## A table of films with (10-10) faces with their density of states near the Fermi level and work function

For 8 films with (10-10) faces, the density of states near the Fermi level and work function were calculated with WC, using Quantum ESPRESSO, and are collected in the table that follows. The geometries were not optimized anew: they had been relaxed beforehand with PBE.

| crystal | crystal structure | film | DOS within 0.2 eV of the Fermi level (states/eV per atom) | work function (eV) |
|---|---|---|---|---|
| NiS(10-10) | NiAs type | 14.9 Å | 0.7 | 5.429 |
| PtTe2(10-10) | CdI2 type | 14.0 Å | 0.4 | 4.913 |
| Ta3W2N5(10-10) | – | 8 Å, W at the surface | 0.7 | 4.595 |
| TiCuSb(10-10) | P6_3/mmc | 7.8 Å | 0.9 | 4.492 |
| TaN(10-10) | – | 8 Å, Ta at the surface | 0.4 | 4.387 |
| In(10-10) | R-3m | 9.3 Å | 0.5 | 3.934 |
| HfN(10-10) | NiAs type | 10.9 Å | 0.4 | 3.825 |
| YSc3Pb2(10-10) | – | 9 Å, Y at the surface | 1.6 | 3.206 |

No clear tendency links the density of states near the Fermi level with the work function in this set of crystals.